The table below lists the density of states near the Fermi level, formation energy, density and volume per atom of 11 crystals of three elements, as calculated with PBE in VASP. Volumes calculated with PBE are usually slightly larger than measured ones, so the densities come out slightly too low.

```
crystal,structure,DOS within 0.2 eV of the Fermi level (states/eV per atom),formation energy (eV/atom),density (g/cm³),volume per atom (Å³)
NiAg2Ru,R3m,1.0,0.26,10.38,15.024
Si4Ge3Sn3,Imm2,0.1,0.12,4.42,25.784
Co2RhRu,Cm,1.3,0.10,10.75,12.425
InCd2P,Cmcm,0.2,0.07,5.88,26.146
BiSbSe3,Immm,0.6,-0.08,6.80,27.719
FeNi2Pt,P2/m,1.1,-0.10,12.16,12.569
AlGa2P3,P-3m1,0.5,-0.11,4.24,16.932
NiPt4Si5,P3m1,0.4,-0.49,10.16,16.011
Ca3GeN,Pm-3m,0.8,-0.74,3.06,22.444
LaGaSe3,cubic perovskite,0.3,-0.89,5.91,25.058
HfTiN2,R3m,0.4,-1.44,7.84,13.477
```

Of the crystals listed, FeNi2Pt has the highest density, 12.16 g/cm³, and Ca3GeN the lowest, 3.06 g/cm³. The density and the volume per atom tend to move in opposite directions: where the density is higher, the volume per atom is usually smaller.

Not every pair follows this pattern. For BiSbSe3 the density is 6.80 g/cm³ and for AlGa2P3 it is 4.24 g/cm³, so BiSbSe3 has the higher density, yet the volume per atom of BiSbSe3, 27.719 Å³, is larger than the 16.932 Å³ of AlGa2P3. The mean atomic mass of BiSbSe3 is 113.53 u, whereas that of AlGa2P3 is 43.23 u. This difference outweighs the larger volume per atom of BiSbSe3 and makes it the denser crystal. Separating the 3 crystals that contain nickel from the others gives mean densities of 10.90 g/cm³ and 6.11 g/cm³, respectively.